# Calculated density, Young's modulus and elastic constant C12: crystals of space group R-3m

Here 21 crystals of space group R-3m are listed with density, Young's modulus and elastic constant C12. These values were calculated in UPET 0.3.1 with PET-OMat-S.

\begin{tabular}{lrrr}
\hline
crystal & density (g/cm³) & Young's modulus (GPa) & C12 (GPa) \\
\hline
Na6SeC & 1.719 & 11.61 & 10.2 \\
K5AuSb2 & 3.474 & 17.72 & 13.3 \\
LiY3Cd2Pd2 & 6.117 & 25.21 & 57.3 \\
Sn5Bi & 7.002 & 25.83 & 24.6 \\
KLaCl4 & 2.855 & 26.71 & 19.6 \\
Ca2Hg3Ge & 8.264 & 37.98 & 44.9 \\
CoRuMo4 & 9.160 & 44.29 & 198.4 \\
LiVSe2 & 4.808 & 45.15 & 56.5 \\
ZnAl4 & 3.549 & 60.68 & 56.2 \\
CaCN2 & 2.230 & 60.94 & 31.7 \\
CoPt3Si8 & 7.788 & 66.60 & 112.1 \\
Mn3Fe5Pt2 & 11.343 & 88.25 & 103.9 \\
CuRhO2 & 6.873 & 90.40 & 92.6 \\
Li4NiRu3O8 & 5.782 & 118.34 & 80.9 \\
Nb2Cu3Ag & 8.955 & 141.34 & 121.5 \\
TiRuSi4 & 4.634 & 146.20 & 108.4 \\
Co3GeSnS2 & 6.923 & 151.97 & 65.3 \\
VNiSi4 & 4.341 & 155.12 & 115.6 \\
InFe2Co4Si & 8.327 & 180.98 & 122.6 \\
CoNiPt2 & 15.600 & 243.32 & 145.7 \\
Si5GeN8 & 4.424 & 539.45 & 122.5 \\
\hline
\end{tabular}

At 539.45 GPa, Si5GeN8 has the highest Young's modulus in the table. At the other end stands Na6SeC, with 11.61 GPa. The Young's modulus and the elastic constant C12 tend to rise together in this table. One exception is Co3GeSnS2. Its Young's modulus of 151.97 GPa exceeds the 44.29 GPa of CoRuMo4. Its elastic constant C12, 65.3 GPa, is nevertheless lower than the 198.4 GPa of CoRuMo4. Crystals that contain germanium number 3. Their Young's modulus averages 243.13 GPa. The rest average 86.04 GPa.